## Surface energy, work function and density of states near the Fermi level across films that contain silver

I ran LDA calculations in VASP for 8 films that contain silver, and the table collects the resulting surface energy, work function and density of states near the Fermi level.

| crystal | crystal structure | film | surface energy (J/m²) | work function (eV) | DOS within 0.2 eV of the Fermi level (states/eV per atom) |
|---|---|---|---|---|---|
| AgAuSeS(11-20) | R3m | 4.0 Å | 0.3 | 5.878 | 0.35 |
| Ti3AgS3(0001) | P6_3/mmc | 4.5 Å | 0.9 | 4.226 | 0.88 |
| CoAgSb2(10-10) | P-3m1 | 7.0 Å | 1.0 | 4.776 | 0.74 |
| Ag2F(11-20) | CdI2 type | 5.8 Å | 1.0 | 5.006 | 0.17 |
| Cu2AgSn(010) | P2_1/m | 8.7 Å | 1.0 | 4.858 | 0.30 |
| Ag2PdSn(100) | Pmmn | 7.0 Å | 1.1 | 4.888 | 0.38 |
| TiAg(110) | P4/nmm | 6.0 Å | 2.0 | 4.362 | 1.22 |
| Ti2Ag(110) | I4/mmm | 16.1 Å | 2.2 | 4.123 | 1.21 |

TiAg(110) has the highest density of states near the Fermi level, at 1.22 states/eV per atom, while Ag2F(11-20) has the lowest, at 0.17 states/eV per atom. In most cases, a crystal whose work function is larger has a density of states near the Fermi level that is lower. The trend does not hold everywhere. AgAuSeS(11-20) has a larger work function than Ag2F(11-20) (5.878 eV vs. 5.006 eV), and still its density of states near the Fermi level (0.35 states/eV per atom) is higher than that of Ag2F(11-20) (0.17 states/eV per atom).